What follows is a table of 9 crystals of space group P-6m2 that contain sulfur. The formation energy, lattice parameter a and density given for each were calculated in VASP with rev-vdW-DF2.

| crystal | formation energy (eV/atom) | a (Å) | density (g/cm³) |
|---|---|---|---|
| W2Se3S | -0.65 | 3.2671 | 8.85 |
| HfWTe2S2 | -0.79 | 3.5213 | 8.06 |
| TiReSe2S2 | -0.70 | 3.3527 | 6.37 |
| MoSnTe2S2 | -0.26 | 3.5817 | 6.25 |
| TaMoS4 | -1.10 | 3.2456 | 6.02 |
| In4Se3S | -0.51 | 4.0130 | 5.17 |
| In2SeS | -0.53 | 3.9727 | 4.98 |
| Ga2SeS | -0.64 | 3.6960 | 4.45 |
| Al2SeS | -0.86 | 3.6660 | 2.92 |

The lattice parameter a spans a range from 3.2456 Å for TaMoS4 up to 4.0130 Å for In4Se3S. A higher density mostly goes together with a smaller lattice parameter a in this table, although some crystals depart from this. The tendency does not hold for HfWTe2S2 and TaMoS4. Here the crystal with the higher density, HfWTe2S2 (8.06 g/cm³ against 6.02 g/cm³), has the larger lattice parameter a: 3.5213 Å against 3.2456 Å. Another departure concerns In4Se3S and Al2SeS. Although In4Se3S has the higher density of the two, 5.17 g/cm³ as opposed to 2.92 g/cm³, it shows the larger lattice parameter a: 4.0130 Å against 3.6660 Å for Al2SeS.